Results for crystals with the rock-salt structure, maximum atomic spin moments

For 14 crystals with the rock-salt structure, the maximum atomic spin moments were computed with HSE06 in VASP. The table shows them. The geometries come from a prior relaxation with PBEsol. For completeness: the mean atomic mass is derived from the formula alone.

\begin{tabular}{lrr}
\hline
crystal & mean atomic mass (u) & max. spin moment of an atom (μB) \\
\hline
GdS & 94.7 & 6.90 \\
GdN & 85.6 & 6.88 \\
TbSe & 119.0 & 5.92 \\
SmS & 91.2 & 5.63 \\
MnO & 35.5 & 4.57 \\
MnSe & 67.0 & 4.51 \\
MnS & 43.5 & 4.49 \\
MnTe & 91.3 & 4.48 \\
FeO & 35.9 & 3.71 \\
CrP & 41.5 & 2.85 \\
CoO & 37.5 & 2.71 \\
PrO & 78.5 & 2.33 \\
NiO & 37.3 & 1.73 \\
CoH & 30.0 & 1.61 \\
\hline
\end{tabular}

In most cases, the crystal with the larger maximum atomic spin moment also has the higher mean atomic mass. Not every pair follows the tendency. MnO has a larger maximum atomic spin moment than PrO (4.57 μB against 2.33 μB), yet its mean atomic mass of 35.5 u is lower than the 78.5 u of PrO.